Computed values of elastic constant C33 and elastic constant C11 in crystals of three elements

This table covers 9 crystals of three elements. For each crystal it gives elastic constant C33 and elastic constant C11. The values come from PET-OMat-S calculations run in UPET 0.3.1.

```
crystal,structure,C33 (GPa),C11 (GPa)
Ta6PdPt,P4/mmm,250.19,283.3
Al4SiC2,R3m,165.35,177.7
Ti2Al3Co3,P-4m2,212.19,169.2
Ta5Al2C3,R-3m,329.39,354.8
TlMo6Te8,R-3,111.75,66.1
GaFe3Bi,R-3m,167.61,152.0
TiTaW2,P4/mmm,259.69,255.3
Ti4Si3Ge,R3,212.24,88.8
Al4Pt3Rh,R3,272.28,284.9
```

- For Ta5Al2C3, the elastic constant C11 is 354.8 GPa. No other crystal in the table reaches this value. At the other end, TlMo6Te8 has the lowest elastic constant C11, 66.1 GPa.
- Crystals with a higher elastic constant C11 mostly have a higher elastic constant C33 as well.
- Al4SiC2 and Ti4Si3Ge are an example of an exception. Although the elastic constant C11 of Al4SiC2 is higher, at 177.7 GPa against 88.8 GPa, its elastic constant C33 is lower, at 165.35 GPa against 212.24 GPa.
- Of the crystals in the table, 3 contain tantalum. Their mean elastic constant C11 is 297.8 GPa. For the rest the mean is 156.4 GPa.